### Table of volume per atom and formation energy: crystals that contain niobium

Below are calculated values of the volume per atom and formation energy for 10 crystals that contain niobium. The method throughout was PBE, run in SIESTA.

| crystal | volume per atom (Å³) | formation energy (eV/atom) |
|---|---|---|
| Ti2Nb3N5 (I4/mmm) | 10.44 | -1.49 |
| Hf3Nb5C5N3 (Amm2) | 11.56 | -1.09 |
| NbP (WC type) | 16.11 | -1.03 |
| NbWMoSi6 (I4mm) | 14.04 | -0.44 |
| TaNbWC3 (P3m1) | 11.03 | -0.38 |
| TiNbAl3Co (Amm2) | 15.14 | -0.34 |
| TaNbW12 (Cmmm) | 16.48 | -0.04 |
| NbSiC2 (P6_3mc) | 12.59 | 0.11 |
| TaNb2WGe4 (R3m) | 18.20 | 0.22 |
| NbCu (NiAs type) | 16.64 | 0.64 |

The volume per atom is largest for TaNb2WGe4 (18.20 Å³) and smallest for Ti2Nb3N5 (10.44 Å³). Where the volume per atom is larger, the formation energy is mostly higher as well, though not in every case. Compare NbP and NbSiC2. Although NbP has the larger volume per atom (16.11 Å³, with 12.59 Å³ for NbSiC2), its formation energy is lower, at -1.03 eV/atom against 0.11 eV/atom. Of the crystals listed, 3 contain carbon. Their mean volume per atom is 11.73 Å³, whilst the others come to 15.29 Å³. Volumes from PBE tend to be a little too large, which makes the densities a little too low.